### Computed lattice parameter a and density of states near the Fermi level of crystals of space group I4/mmm that contain ruthenium

Below you find the lattice parameter a and density of states near the Fermi level for 6 crystals of space group I4/mmm that contain ruthenium. The numbers are calculated values. We used WC in SIESTA 5.4.2. Mean atomic mass comes straight from the chemical formula, not from the calculations.

| crystal | a (Å) | DOS within 0.2 eV of the Fermi level (states/eV per atom) | mean atomic mass (u) |
|---|---|---|---|
| YRu2Si2 | 4.148 | 0.534 | 69 |
| YRu2P2 | 4.027 | 0.376 | 71 |
| LaRu2P2 | 4.046 | 0.489 | 81 |
| YRu2Ge2 | 4.220 | 0.578 | 87 |
| RhRu4 | 2.675 | 1.056 | 101 |
| PtRu4 | 2.692 | 0.952 | 120 |

The density of states near the Fermi level spans a range from 0.376 states/eV per atom for YRu2P2 to 1.056 states/eV per atom for RhRu4. Compare the mean atomic mass with the density of states near the Fermi level. On the whole, a higher mean atomic mass comes with a higher density of states near the Fermi level. The tendency does not always hold. For YRu2P2 the mean atomic mass is 71 u, for YRu2Si2 it is 69 u. The density of states near the Fermi level of YRu2P2 is 0.376 states/eV per atom, which is lower than the 0.534 states/eV per atom of YRu2Si2. The 3 crystals that contain yttrium have a mean density of states near the Fermi level of 0.496 states/eV per atom. For the others the mean is 0.832 states/eV per atom.